## Point defects in crystals that contain vanadium: change in volume per atom, distance to the site's neighbours and density of states near the Fermi level

The following values are calculated, not measured: change in volume per atom, distance to the site's neighbours and density of states near the Fermi level for 10 point defects in crystals that contain vanadium, obtained with PBEsol in the unnamed plane-wave code.

| crystal | crystal structure | defect | change in volume (%) | mean distance to neighbours (Å) | DOS within 0.4 eV of the Fermi level (states/eV per atom) |
|---|---|---|---|---|---|
| Mg2VO4 | spinel | Fe-doped, cell of 28 atoms | 0.4 | 1.8946 | 0.35 |
| VWN2 | Imm2 | Ni-doped, cell of 32 atoms | 0.1 | 2.2042 | 0.42 |
| TaVC2 | R-3m | Mo-doped, cell of 28 atoms | -0.5 | 2.1917 | 0.42 |
| Ta2VC3 | Immm | Mo-doped, cell of 30 atoms | -0.4 | 2.1897 | 0.43 |
| VO2 | P4_2/mnm | La-doped, cell of 24 atoms | 10.9 | 2.3081 | 0.45 |
| Ta2V3Mn | R-3m | 12.5% Ti | -0.3 | 2.9159 | 0.62 |
| VCrAs2 | Pmc2_1 | 12.5% P | -1.5 | 2.5039 | 0.79 |
| VPt3 | I4/mmm | Au-doped, cell of 32 atoms | 0.4 | 2.7609 | 0.89 |
| V3Ge | Pm-3n | W-doped, cell of 32 atoms | 0.7 | 2.7512 | 1.22 |
| V7Co | Im-3m | Ti-doped, cell of 32 atoms | 0.8 | 2.5720 | 1.33 |

- Fe-doped Mg2VO4 shows the lowest density of states near the Fermi level (0.35 states/eV per atom), and Ti-doped V7Co the highest (1.33 states/eV per atom).
- On the whole, the density of states near the Fermi level follows the distance to the site's neighbours: where the distance to the site's neighbours is larger, the density of states near the Fermi level is usually higher too.
- Compare Ta2V3Mn with 12.5% Ti with Ti-doped V7Co. The distance to the site's neighbours is 2.9159 Å for Ta2V3Mn with 12.5% Ti and 2.5720 Å for Ti-doped V7Co, so it is larger for Ta2V3Mn with 12.5% Ti, yet the density of states near the Fermi level of Ta2V3Mn with 12.5% Ti, 0.62 states/eV per atom, is lower than the 1.33 states/eV per atom of Ti-doped V7Co.